### Calculated volume per atom, formation energy and density of states near the Fermi level of crystals that contain lanthanum

We calculated the volume per atom, formation energy and density of states near the Fermi level of 14 crystals that contain lanthanum with PBE in VASP 6.6.1. The results are collected in the table below.

| crystal | structure | volume per atom (Å³) | formation energy (eV/atom) | DOS within 0.2 eV of the Fermi level (states/eV per atom) |
|---|---|---|---|---|
| LaCo2BO6 | R32 | 10.5 | -1.6243 | 0.778 |
| LaNi2B2C | I4/mmm | 11.8 | -0.4667 | 0.385 |
| LaRu2BiO6 | R3 | 12.6 | -1.5348 | 0.611 |
| LaMn2Ge2C | P4/mmm | 14.8 | -0.3805 | 0.660 |
| LaAl3Ni | I4mm | 19.4 | -0.5618 | 0.553 |
| La2AlCo2As | P4mm | 21.1 | -0.5966 | 0.650 |
| LaTiSi2 | Pmc2_1 | 21.2 | -0.5074 | 0.777 |
| LaGa2Pd | Cmmm | 21.7 | -0.7644 | 0.629 |
| LaNiAg | P-6m2 | 22.5 | -0.2288 | 0.698 |
| LaSi | Pnma | 25.6 | -0.7443 | 0.908 |
| La2ZnAgSb4 | P-4m2 | 26.7 | -0.7275 | 0.210 |
| LaIrPb3 | I4mm | 28.6 | -0.1989 | 0.397 |
| La3MnBr3 | Pm-3m | 32.3 | -1.1030 | 1.044 |
| LaBi | rock salt | 36.9 | -1.0699 | 0.138 |

The highest formation energy in the table belongs to LaIrPb3 (-0.1989 eV/atom), and the lowest to LaCo2BO6 (-1.6243 eV/atom). The density of states near the Fermi level does not follow the formation energy in any clear way for these crystals. Split the table in two groups. The 3 crystals that contain nickel have a mean formation energy of -0.4191 eV/atom, and all others have a mean of -0.8411 eV/atom.